## Formation energies of crystals that contain oxygen

Using CP2K 2026.2 with PBE, the formation energies were calculated for 7 crystals that contain oxygen. The table below shows what came out. The mean atomic mass is given for reference. It follows from the formula and is not something the calculations produce.

| crystal | formation energy (eV/atom) | mean atomic mass (u) |
|---|---|---|
| K3PtO2 (P4_2/mnm) | -0.960 | 57.40 |
| ZnSnO3 (Pnma) | -1.334 | 46.42 |
| YCd4SbS3O (Pmmm) | -0.717 | 77.25 |
| Li2TaAsO6 (R3) | -2.096 | 36.57 |
| LuY2ScO6 (R3) | -3.519 | 49.37 |
| Ir3RuO8 (Cmmm) | -0.891 | 67.14 |
| NaLi3O2 (Pn-3m) | -1.531 | 12.63 |

In this table, a higher formation energy mostly comes with a higher mean atomic mass. We should read this as a tendency, since not every pair of crystals follows it. We can see an exception when we compare NaLi3O2 with LuY2ScO6. NaLi3O2 has the higher formation energy (-1.531 eV/atom against -3.519 eV/atom), and yet its mean atomic mass of 12.63 u is lower than the 49.37 u of LuY2ScO6. The formation energy spans a range from -3.519 eV/atom for LuY2ScO6 up to -0.717 eV/atom for YCd4SbS3O. These are the lowest and highest values in the table.

These results say nothing about whether each crystal can be made in practice. A few of them exist only on paper.